The entries in the table are the gap between filled and empty levels and maximum atomic spin moment of 7 point defects in crystals that contain lithium, computed with TPSS in VASP 6.6.1. The atomic positions and cell shapes had already been relaxed with PBEsol before the present calculations.

| crystal | crystal structure | defect | gap between filled and empty levels (eV) | max. spin moment of an atom (μB) |
|---|---|---|---|---|
| LiCl | Immm | Cl vacancy, +1.6% biaxial strain in the (110) plane, cell of 31 atoms | 1.224 | 0.01 |
| LiNbO3 | R3c | Ti-doped, cell of 40 atoms | 0.000 | 0.15 |
| Li2NbBiO6 | R3 | Li vacancy (site 2 of 2), cell of 39 atoms | 0.000 | 0.16 |
| Li2ZrF6 | P-31m | Cu interstitial, cell of 28 atoms | 0.283 | 0.18 |
| LiTa2AgO6 | R3 | Ta vacancy (site 2 of 2), cell of 39 atoms | 0.000 | 0.35 |
| LiNbF6 | R-3 | 16.7% O | 0.999 | 0.73 |
| Li2MnF6 | P4_2/mnm | F vacancy (site 1 of 2), cell of 35 atoms | 0.902 | 3.54 |

Knowing the gap between filled and empty levels of a crystal in this table tells us little about its maximum atomic spin moment. Taking the 3 crystals that contain oxygen as one group and the rest as another, the mean gap between filled and empty levels comes to 0.000 eV and 0.852 eV.